# Table of density of states near the Fermi level, net spin moment per atom and mean nearest-neighbour distance for crystals that contain selenium

The table lists the calculated density of states near the Fermi level, net spin moment per atom and mean nearest-neighbour distance of 8 crystals that contain selenium, obtained with LDA in VASP 6.6.1.

| crystal | DOS within 0.2 eV of the Fermi level (states/eV per atom) | net moment per atom (μB) | mean nearest-neighbour distance (Å) |
|---|---|---|---|
| Re2TeSe3 (P3m1) | 0.829 | 0.000 | 2.53 |
| RbTiSeS (Pmm2) | 0.788 | 0.221 | 2.54 |
| NbReSe3S (P3m1) | 0.747 | 0.000 | 2.50 |
| La2AlRuSe6 (P4/mmm) | 0.619 | 0.135 | 2.59 |
| FeHSe2 (Pnnm) | 0.598 | 0.165 | 1.86 |
| ReMoSe2S2 (P-6m2) | 0.538 | 0.000 | 2.44 |
| MnCdTeSe (R-3m) | 0.511 | 0.806 | 2.65 |
| ReWSe2S2 (P-6m2) | 0.508 | 0.000 | 2.44 |

The highest density of states near the Fermi level, 0.829 states/eV per atom, belongs to Re2TeSe3, the lowest, 0.508 states/eV per atom, to ReWSe2S2. The table shows no clear relation between mean nearest-neighbour distance and density of states near the Fermi level.

Such calculations leave open whether every one of these crystals can be made, and some are known only on paper.